**Crystals that contain tin: Young's modulus, bulk modulus, transverse speed of sound and density**

The table below lists the Young's modulus, bulk modulus, transverse speed of sound and density of 10 crystals that contain tin, calculated with PET-MAD-S 1.6 in UPET.

```
crystal        structure  Young's modulus (GPa)  bulk modulus (GPa)  transverse speed of sound (km/s)  density (g/cm³)
Si3SnC4             Pmm2                    361              191.93                              5.83             4.47
Hf5SnC6            P-62m                    251              169.30                              3.17            10.01
GeSn5C4             Imm2                    159              106.25                              3.10             6.63
Si12Ge3Sn            R3m                    121               79.62                              3.86             3.26
Be2SiSnSb2As2         P1                    101               62.33                              2.88             4.98
Ge4Sn               Imm2                     80               54.80                              2.44             5.36
Cu3AuSn4            Pmma                     74               81.92                              1.75             9.00
InCu2Au2Sn          I4mm                     63               96.15                              1.40            11.63
Ba2SnAs2          Cmc2_1                     47               34.92                              1.85             5.42
Sn2Te2SeS             Pm                     27               22.13                              1.36             5.64
```

The transverse speed of sound and the Young's modulus move largely in step, and a higher Young's modulus is found mostly among the crystals whose transverse speed of sound is higher. Compare Si12Ge3Sn with Hf5SnC6. The former has the higher transverse speed of sound, 3.86 km/s against 3.17 km/s, but its Young's modulus is lower, 121 GPa against 251 GPa. The transverse speed of sound ranges from 1.36 km/s for Sn2Te2SeS to 5.83 km/s for Si3SnC4. Separating out the 3 crystals that contain silicon gives a mean transverse speed of sound of 4.19 km/s for that group and 2.15 km/s for the remainder.